## Calculated density and band gap of crystals that contain oxygen

Calculations with PBEsol in VASP gave the density and band gap of the 9 crystals that contain oxygen shown below.

\begin{tabular}{lrrr}
\hline
crystal & structure & density (g/cm³) & band gap (eV) \\
\hline
TaPb2BiO6 & P4/mmm & 9.957 & 0.00 \\
Tl2CuAuO2 & C2/m & 9.217 & 0.65 \\
HfFe2PbO6 & R32 & 9.161 & 0.00 \\
HfGe3O8 & C2/m & 7.151 & 1.97 \\
Zr2ZnPbO6 & P4/mmm & 6.601 & 0.20 \\
NaLaScNbO6 & C2/m & 5.217 & 3.06 \\
Sc3InO6 & Pc & 4.995 & 3.74 \\
ZrCO4 & I4\_1/amd & 4.956 & 4.19 \\
Li8SnPbO8 & Amm2 & 4.390 & 1.86 \\
\hline
\end{tabular}

TaPb2BiO6 shows the highest density of the set, 9.957 g/cm³, and Li8SnPbO8 the lowest, 4.390 g/cm³. Where the density is higher, the band gap is mostly smaller. NaLaScNbO6 and Li8SnPbO8 depart from this. NaLaScNbO6 has the higher density (5.217 g/cm³ against 4.390 g/cm³), yet its band gap is larger (3.06 eV against 1.86 eV). Whether each of these crystals can be synthesised is not established by such calculations. Some of them exist only on paper.